For 11 crystals of two elements, I give the density and volume per atom below. These are calculated values, obtained with r2SCAN as implemented in the unnamed plane-wave code. The mean atomic mass is not a calculated result. It follows directly from the formula.

```
crystal             density (g/cm³)  mean atomic mass (u)  volume per atom (Å³)
NbP (zinc blende)              4.76                    62                  21.6
HfN (rock salt)               13.79                    96                  11.6
ZrSi2 (rutile)                 3.44                    49                  23.7
GaSb (NiAs type)               6.67                    96                  23.8
TaSi2 (P6_422)                 9.11                    79                  14.4
LuPd3 (Cu3Au type)            12.36                   124                  16.6
Ag3O (P-31m)                   9.24                    85                  15.3
CrTe2 (P-3m1)                  6.37                   102                  26.7
ZrH3 (Cu3Au type)              5.19                    24                   7.5
Os2C3 (P-3m1)                 13.32                    83                  10.4
As2S (I4_1/amd)                5.04                    61                  20.0
```

Crystals with a higher density mostly have a higher mean atomic mass as well, though not in every case. Os2C3 and CrTe2 do not fit the tendency. With 13.32 g/cm³ against 6.37 g/cm³, Os2C3 has the higher density, while its mean atomic mass of 83 u is lower than the 102 u of CrTe2. Although its atoms are heavier, CrTe2 is less dense than Os2C3 because they take up more room: 26.7 Å³ per atom against 10.4 Å³. Density is mean atomic mass over volume per atom, so this accounts for the difference. The highest density in the table belongs to HfN, at 13.79 g/cm³, and the lowest to ZrSi2, at 3.44 g/cm³.